## Calculated substitution energy, density of states near the Fermi level, change in volume per atom and distance to the site's neighbours of cadmium-doped crystals

The substitution energy, density of states near the Fermi level, change in volume per atom and distance to the site's neighbours given here for 11 cadmium-doped crystals come from PBEsol calculations in the unnamed code.

| crystal | crystal structure | defect | substitution energy (eV) | DOS within 0.4 eV of the Fermi level (states/eV per atom) | change in volume (%) | mean distance to neighbours (Å) |
|---|---|---|---|---|---|---|
| Pd2Si | Pnma | Cd-doped, cell of 24 atoms | 2.55 | 0.23 | 2.049 | 2.589 |
| AlCo | CsCl type | Cd-doped, cell of 32 atoms | 2.46 | 0.47 | 1.781 | 2.527 |
| PdPtSi2 | P2_1/m | Cd-doped, −3% biaxial strain in the (010) plane, cell of 32 atoms | 2.99 | 0.26 | 1.399 | 2.697 |
| Al5Ni3 | C2/m | Cd-doped, cell of 32 atoms | 1.08 | 0.41 | 1.344 | 2.714 |
| Al3Cu | P4/mmm | Cd-doped, cell of 32 atoms | 0.64 | 0.35 | 1.319 | 2.907 |
| AlIr | CsCl type | Cd-doped, cell of 32 atoms | 2.33 | 0.20 | 1.300 | 2.679 |
| Ta2NbAl12W | Pmmm | Cd-doped, cell of 32 atoms | 0.75 | 0.20 | 0.973 | 2.846 |
| Al12CuRu | Amm2 | Cd-doped, cell of 56 atoms | 0.45 | 0.40 | 0.788 | 2.921 |
| ScN | rock salt | Cd-doped, cell of 54 atoms | 6.42 | 0.13 | 0.675 | 2.357 |
| TiAu | P4/nmm | Cd-doped, cell of 32 atoms | 0.78 | 0.59 | 0.433 | 2.982 |
| Pd5GeSn | P4/mmm | Cd-doped, cell of 28 atoms | 0.92 | 0.27 | -0.074 | 2.828 |

A larger distance to the site's neighbours tends to go with a lower substitution energy. Against this, Cd-doped PdPtSi2 has a larger distance to the site's neighbours than Cd-doped AlCo (2.697 Å against 2.527 Å) but a higher substitution energy (2.99 eV against 2.46 eV).

Cd-doped TiAu is also an exception: its distance to the site's neighbours is larger than that of Cd-doped Al3Cu (2.982 Å against 2.907 Å), yet its substitution energy, 0.78 eV, is higher than the 0.64 eV of Cd-doped Al3Cu. Cd-doped TiAu has the largest distance to the site's neighbours in the table (2.982 Å), Cd-doped ScN the smallest distance to the site's neighbours (2.357 Å).

The energies given are for neutral defects, taking the pure elements as the source and sink of exchanged atoms.